A table of computed mean nearest-neighbour distance and surface energy for films that contain arsenic

We calculated the mean nearest-neighbour distance and surface energy of 9 films that contain arsenic with PET-OMat-S. The runs were done in UPET. The table below collects the results.

```
crystal          crystal structure    film  mean nearest-neighbour distance (Å)  surface energy (J/m²)
CoNiAs2(11-20)               P-3m1   5.4 Å                                2.315                   1.10
NiAs(11-20)              NiAs type   3.6 Å                                2.327                   0.58
Al2InAs3(11-20)               P3m1   8.2 Å                                2.491                   0.56
BaNiCuAs2(100)               I-4m2   6.3 Å                                2.539                   0.62
GaInAs2(11-20)                P3m1   4.2 Å                                2.484                   0.35
BaNi2As2(001)                 C2/m   7.8 Å                                2.502                   0.48
AlB4As5(11-20)                 R3m   3.5 Å                                2.023                   0.70
SrPtAs(11-20)             P6_3/mmc  10.7 Å                                2.681                   0.79
Ni2AsPS2(001)                 P2_1   5.6 Å                                2.227                   0.42
```

In this set, the mean nearest-neighbour distance does not follow the surface energy in any clear way. The mean nearest-neighbour distance reaches its maximum of 2.681 Å for SrPtAs(11-20). Its minimum, 2.023 Å, belongs to AlB4As5(11-20).